Point defects in crystals that contain indium: distance to the site's neighbours and maximum atomic spin moment

The distance to the site's neighbours and maximum atomic spin moment given here for 7 point defects in crystals that contain indium were obtained by calculation, using r2SCAN as implemented in the unnamed code.

| crystal | crystal structure | defect | mean distance to neighbours (Å) | max. spin moment of an atom (μB) |
|---|---|---|---|---|
| InAs | zinc blende | 25% Nb | 2.5732 | 1.283 |
| In2O3 | R-3c | 3.57% Au | 2.2245 | 0.886 |
| In2CS | P3m1 | Ti-doped, +1% biaxial strain in the (0001) plane, cell of 36 atoms | 1.9406 | 0.539 |
| NbInO4 | P2/c | Si-doped, cell of 24 atoms | 1.8583 | 0.395 |
| InGaZnO4 | R3m | P-doped, cell of 28 atoms | 2.3922 | 0.277 |
| MgGaInO4 | R3m | Cd-doped, cell of 28 atoms | 2.2660 | 0.171 |
| InSe | – | Zn-doped, sheet, cell of 48 atoms | 2.5303 | 0.097 |

Of all crystals in the table, InAs with 25% Nb has the largest distance to the site's neighbours (2.5732 Å) and Si-doped NbInO4 the smallest (1.8583 Å). Knowing the distance to the site's neighbours of a crystal in this set does not tell you much about its maximum atomic spin moment.